We calculated the elastic constant C33 and lattice parameter a of 10 crystals of space group P-4m2 that contain silver. The method was PET-OMat-S. The calculations ran in UPET.

| crystal | C33 (GPa) | a (Å) |
|---|---|---|
| Ca2AgAuSb4 | 64 | 4.5057 |
| In3AgAs2Te2 | 57 | 4.4692 |
| GaAgTe2 | 56 | 4.4110 |
| Sm2AgAuSb4 | 77 | 4.3962 |
| LiNd2AgSb4 | 68 | 4.3542 |
| Cd3Cu7Ag2 | 125 | 3.8900 |
| LiAgPbN2 | 93 | 3.8773 |
| Cu7Ag2Pd3 | 177 | 3.7678 |
| Cu7Ag2Pt3 | 203 | 3.7649 |
| Zr2CuAgSi4 | 174 | 3.7481 |

The lattice parameter a ranges from 3.7481 Å for Zr2CuAgSi4 to 4.5057 Å for Ca2AgAuSb4. The elastic constant C33 and the lattice parameter a tend to move in opposite directions. There may be exceptions. The tendency does not hold for Ca2AgAuSb4 and GaAgTe2. The elastic constant C33 of Ca2AgAuSb4 is 64 GPa, that of GaAgTe2 is 56 GPa. The lattice parameter a of Ca2AgAuSb4 is 4.5057 Å, that of GaAgTe2 is 4.4110 Å, so it is larger for Ca2AgAuSb4. Whether all of these crystals can be made is not answered by such calculations. Some of them have only been studied on paper.